A comparison of band gap and electron affinity across films that contain potassium

This table summarizes calculated values of band gap and electron affinity for 8 films that contain potassium. Each value comes from r2SCAN, as implemented in VASP. The geometries were taken from an earlier relaxation with PBE.

\begin{tabular}{lrrrr}
\hline
crystal & crystal structure & film & band gap (eV) & electron affinity (eV) \\
\hline
K2PdCl6(111) & Fm-3m & 5.7 Å & 1.7 & 5.52 \\
KSbS2(001) & C2/c & 5.9 Å & 1.7 & 3.34 \\
K2PtF6(10-10) & P-3m1 & 5.1 Å & 2.9 & 3.17 \\
KI(110) & CsCl type & 9.2 Å & 3.7 & 1.53 \\
KNaSe(100) & Pnma & 8.1 Å & 2.1 & 1.43 \\
K2SiF6(110) & Fm-3m & 11.7 Å & 7.8 & 1.01 \\
K2HCl(11-20) & R-3m & 6.4 Å & 3.4 & 0.60 \\
KF(001) & – & 14 Å, K at the surface & 6.0 & 0.33 \\
\hline
\end{tabular}

The band gap and the electron affinity broadly move in opposite directions: where the band gap is larger, the electron affinity is usually smaller. An example of an exception is provided by K2PtF6(10-10) and KNaSe(100). The band gap is larger for K2PtF6(10-10) (2.9 eV) than for KNaSe(100) (2.1 eV), but the electron affinity is larger for K2PtF6(10-10), at 3.17 eV against 1.43 eV. The mean band gap is 5.6 eV among the 3 crystals that contain fluorine and 2.5 eV among the remaining ones.